# Effective hole mass and density of crystals that contain tin

The table below gives effective hole mass and density for 7 crystals that contain tin, calculated with PBE using CP2K 2026.2.

\begin{tabular}{lrrr}
\hline
crystal & structure & hole mass (mₑ) & density (g/cm³) \\
\hline
HfSnO4 & P2/c & 2.15 & 7.0 \\
Si3Sn & P-4m2 & 0.15 & 3.5 \\
ZnSnP2 & I-42d & 0.13 & 4.3 \\
Ba3Ti2SnO9 & P4/mmm & 1.20 & 6.2 \\
SnC & zinc blende & 0.23 & 6.5 \\
Sn2O3 & P2\_1/c & 1.89 & 6.4 \\
Hf3SnO8 & I-42m & 1.54 & 9.6 \\
\hline
\end{tabular}

As a rule, the effective hole mass is larger where the density is higher. This is a tendency, not a strict law. ZnSnP2 and Si3Sn are an example where the tendency fails: the density of ZnSnP2 is higher (4.3 g/cm³ against 3.5 g/cm³), and still its effective hole mass, 0.13 mₑ, is smaller than the 0.15 mₑ found for Si3Sn. On average, the density is 7.3 g/cm³ for the 4 crystals that contain oxygen, and 4.8 g/cm³ for the rest. A nearly equal density does not mean a similar effective hole mass. SnC has 6.5 g/cm³ and 0.23 mₑ, Sn2O3 has 6.4 g/cm³ and 1.89 mₑ. Hf3SnO8 has the highest density in the table, at 9.6 g/cm³. The lowest density belongs to Si3Sn, at 3.5 g/cm³.